The density and volume per atom of 11 crystals with the cubic Laves structure that contain arsenic were determined by PBE calculations in VASP and are presented below. The mean atomic mass is not a computed quantity but follows directly from the chemical formula. With PBE, calculated volumes generally exceed measured ones by a small margin, and the densities are accordingly somewhat low.

```
crystal  density (g/cm³)  volume per atom (Å³)  mean atomic mass (u)
BiAs2              8.546                 23.24                   120
Sb2As              6.521                 27.03                   106
In2As              6.314                 26.70                   102
Cd2As              7.335                 22.62                   100
SbAs2              6.748                 22.28                    91
AsSe2              6.054                 21.29                    78
As2Se              6.205                 20.41                    76
As2F               5.324                 17.55                    56
BeAs2              4.675                 18.81                    53
AsP2               4.651                 16.29                    46
B2As               5.153                 10.37                    32
```

Crystals with a larger volume per atom tend to have a higher mean atomic mass. A counterexample is given by Sb2As and BiAs2. With a volume per atom of 27.03 Å³, Sb2As exceeds BiAs2 (23.24 Å³) in this respect, but its mean atomic mass, 106 u, is lower than the 120 u found for BiAs2. The largest volume per atom in the table, 27.03 Å³, belongs to Sb2As, and the smallest, 10.37 Å³, to B2As.